## Effective electron mass, effective hole mass and density for a set of crystals of space group R3m

For each of 8 crystals of space group R3m, the table lists the effective electron mass, effective hole mass and density. These are computed values, obtained with LAK as implemented in VASP 6.6.1.

| crystal | electron mass (mₑ) | hole mass (mₑ) | density (g/cm³) |
|---|---|---|---|
| LuScO3 | 0.9 | 1.0 | 6.6 |
| YSc2In2N5 | 0.6 | 0.5 | 6.2 |
| YSc2Ga2N5 | 0.5 | 0.7 | 5.6 |
| Zn2TeSe | 0.1 | 0.3 | 5.2 |
| YSc2Al2N5 | 0.4 | 0.5 | 4.6 |
| MgZnTe2 | 0.1 | 0.3 | 4.4 |
| MgZnSe2 | 0.2 | 0.4 | 4.1 |
| NaPCO | 1.4 | 1.2 | 1.7 |

For this set of crystals, the density and the effective electron mass appear to vary independently of each other. The density ranges from 1.7 g/cm³ for NaPCO to 6.6 g/cm³ for LuScO3.